### Calculated electron affinity, ionisation energy and band gap for films with (100) faces

Values of electron affinity, ionisation energy and band gap for 7 films with (100) faces are given below. They were computed with VASP 6.6.1 using rVV10. Before the property calculations, each structure was relaxed with r2SCAN.

| crystal | crystal structure | film | electron affinity (eV) | ionisation energy (eV) | band gap (eV) |
|---|---|---|---|---|---|
| AlGa2Sb3(100) | Imm2 | 8.7 Å | 4.10 | 4.7 | 0.62 |
| Ba2SnPbO6(100) | I4/m | 8.9 Å | 5.55 | 6.0 | 0.46 |
| YSc4N5(100) | C2/m | 18.6 Å | 3.73 | 4.1 | 0.35 |
| Si3Sn(100) | Pmn2_1 | 4.0 Å, H-capped | 3.13 | 5.1 | 2.01 |
| Zn3TeSeS(100) | Imm2 | 4.0 Å | 3.52 | 5.3 | 1.74 |
| Ag3PSe4(100) | Pmn2_1 | 15.7 Å | 4.61 | 5.4 | 0.78 |
| SrBrF(100) | P4/nmm | 6.3 Å | 2.05 | 5.5 | 3.42 |

In most cases, the larger the electron affinity, the smaller the band gap. The tendency does not hold for Ag3PSe4(100) compared with YSc4N5(100). Although Ag3PSe4(100) has the larger electron affinity (4.61 eV, against 3.73 eV for YSc4N5(100)), its band gap of 0.78 eV is larger than the 0.35 eV of YSc4N5(100). Of all entries, SrBrF(100) has the largest band gap, at 3.42 eV, and YSc4N5(100) the smallest, at 0.35 eV.